## Point defects in crystals that contain silicon: distance to the site's neighbours, maximum atomic spin moment, maximum gap near the Fermi level and change in volume per atom

We run VASP 6.6.1 with PBEsol on 6 point defects in crystals that contain silicon and report their calculated distance to the site's neighbours, maximum atomic spin moment, maximum gap near the Fermi level and change in volume per atom in the table.

\begin{tabular}{lrrrrrr}
\hline
crystal & crystal structure & defect & mean distance to neighbours (Å) & max. spin moment of an atom (μB) & max. gap near the Fermi level (eV) & change in volume (\%) \\
\hline
SnSiO4 & C222\_1 & P-doped, cell of 24 atoms & 2.2504 & 0.4 & 1.066 & 5.2 \\
Si2N2O & Cmc2\_1 & 25\% P & 2.2020 & 0.3 & 3.151 & 3.1 \\
ZrSiO4 & F-43m & Al-doped, cell of 24 atoms & 1.7486 & 0.1 & 4.907 & 2.7 \\
Si3Ge3N8 & C2 & O-doped, cell of 28 atoms & 1.9253 & 0.3 & 1.217 & 1.7 \\
SiO2 & P1 & N-doped, cell of 24 atoms & 1.7240 & 0.5 & 3.873 & 0.3 \\
SiSeS & P1 & 25\% P & 2.2432 & 0.3 & 1.329 & -3.8 \\
\hline
\end{tabular}

- At 2.2504 Å, the distance to the site's neighbours of P-doped SnSiO4 exceeds that of every other crystal here, and at 1.7240 Å, the distance to the site's neighbours of N-doped SiO2 falls below all the rest.
- Crystals with a larger distance to the site's neighbours mostly have a smaller maximum gap near the Fermi level.
- One exception involves Si2N2O with 25% P and O-doped Si3Ge3N8. The distance to the site's neighbours of Si2N2O with 25% P is larger (2.2020 Å against 1.9253 Å), but its maximum gap near the Fermi level is larger (3.151 eV against 1.217 eV).